Calculations with PBE, carried out in the unnamed plane-wave code, provide the density, band gap and formation energy of the 11 crystals of space group Cm listed below.

\begin{tabular}{lrrr}
\hline
crystal & density (g/cm³) & band gap (eV) & formation energy (eV/atom) \\
\hline
ScTa2NbRe2 & 13.3 & 0.0 & -0.1678 \\
Al4Pt2Ir & 9.3 & 0.0 & -0.6556 \\
In5BN6 & 6.7 & 0.0 & 0.1229 \\
KScAl2Au2 & 6.5 & 0.0 & -0.2541 \\
Al2In6PN7 & 5.8 & 0.0 & -0.1037 \\
Cd3SeS2 & 4.9 & 0.8 & -0.6438 \\
AlGaIn3P3N2 & 4.8 & 0.0 & -0.1976 \\
SiGe3Sn4 & 4.8 & 0.0 & 0.1497 \\
Al3Ga3As4P2 & 4.0 & 1.3 & -0.4514 \\
Cs2SnI3BrCl2 & 3.9 & 0.8 & -1.2651 \\
Al2BN3 & 3.3 & 4.3 & -1.0805 \\
\hline
\end{tabular}

Of the crystals in the table, SiGe3Sn4 has the highest formation energy, at 0.1497 eV/atom, and Cs2SnI3BrCl2 has the lowest, at -1.2651 eV/atom. The band gap tends to decrease as the formation energy increases. Crystals whose formation energy is higher mostly show a smaller band gap. This does not hold for Al3Ga3As4P2 and Al4Pt2Ir. The formation energy is -0.4514 eV/atom for Al3Ga3As4P2 and -0.6556 eV/atom for Al4Pt2Ir, whereas the band gap is 1.3 eV for Al3Ga3As4P2 and 0.0 eV for Al4Pt2Ir, so that the band gap of Al3Ga3As4P2 is larger. A mean formation energy of -0.0595 eV/atom is obtained for the 3 crystals that contain indium, against -0.5461 eV/atom for all others.

PBE usually gives volumes slightly larger than measured, and therefore densities slightly too low.